Using VASP 6.6.1, I obtained the density, density of states near the Fermi level and formation energy of 19 crystals of space group P6_3/mmc at the r2SCAN level. These calculated values are listed in the table.

| crystal | density (g/cm³) | DOS within 0.2 eV of the Fermi level (states/eV per atom) | formation energy (eV/atom) |
|---|---|---|---|
| Ba3Ca | 3.1 | 1.7 | 0.036 |
| KCuP | 3.3 | 0.6 | −0.316 |
| YS | 3.9 | 0.7 | −2.033 |
| LuAl3 | 5.8 | 0.3 | −0.428 |
| NiSiGe | 6.3 | 0.8 | 0.482 |
| La2In | 6.6 | 1.4 | −0.487 |
| Nb3C2 | 7.5 | 0.6 | −0.480 |
| Zr2MoN | 7.6 | 1.0 | −0.763 |
| PdSb | 7.7 | 0.6 | −0.158 |
| CaPb2 | 7.8 | 0.4 | −0.402 |
| ZrMoN2 | 8.1 | 0.2 | −1.064 |
| TlCuO2 | 8.1 | 0.5 | −0.684 |
| Zr2TlC | 8.9 | 0.3 | −0.794 |
| ScTaN2 | 9.8 | 0.0 | −1.885 |
| Mo3Ge | 9.8 | 0.6 | 0.029 |
| MgGaAu2 | 11.2 | 0.2 | −0.447 |
| ReC2 | 11.9 | 0.4 | 1.413 |
| AlAu2 | 14.1 | 0.2 | −0.250 |
| InAu2 | 14.8 | 0.2 | −0.116 |

Crystals with a higher density tend to have a lower density of states near the Fermi level, although the trend is not strict. This does not hold for Mo3Ge and LuAl3. Although Mo3Ge has the higher density (9.8 g/cm³ against 5.8 g/cm³), its density of states near the Fermi level (0.6 states/eV per atom) is higher than that of LuAl3 (0.3 states/eV per atom). I also find the opposite behaviour for ReC2 and ZrMoN2, where the higher density belongs to ReC2 (11.9 g/cm³, compared with 8.1 g/cm³ for ZrMoN2) but the density of states near the Fermi level of ReC2, 0.4 states/eV per atom, is higher than the 0.2 states/eV per atom obtained for ZrMoN2. Of the crystals in the table, InAu2 has the highest density, 14.8 g/cm³, and Ba3Ca has the lowest, 3.1 g/cm³.